Table of in-plane Young's modulus, mean nearest-neighbour distance and effective electron mass for single layers that contain selenium

The data set covers 6 single layers that contain selenium. Their in-plane Young's modulus, mean nearest-neighbour distance and effective electron mass are computed values, from GFN1-xTB calculations run in tblite 0.8.0.

```
crystal   in-plane Young's modulus (N/m)  mean nearest-neighbour distance (Å)  electron mass (mₑ)
PtSe2                               46.3                               2.5385               0.437
Mo2SeS3                             77.8                               2.4710               0.546
Mo3Se2S4                            77.8                               2.4830               0.555
MoSeS                               76.3                               2.5016               0.564
MoSe2                               74.3                               2.5716               0.590
ZrSe2                               44.6                               2.6653               0.894
```

Averaged over the 3 entries that contain sulfur, the in-plane Young's modulus is 77.3 N/m, compared with 55.1 N/m for the rest. On the whole, mean nearest-neighbour distance and in-plane Young's modulus move in opposite directions: where the mean nearest-neighbour distance is larger, the in-plane Young's modulus tends to be lower. The trend does not hold for MoSe2 and PtSe2. Although MoSe2 has the larger mean nearest-neighbour distance of the two (2.5716 Å versus 2.5385 Å), its in-plane Young's modulus of 74.3 N/m is higher than that of PtSe2 (46.3 N/m).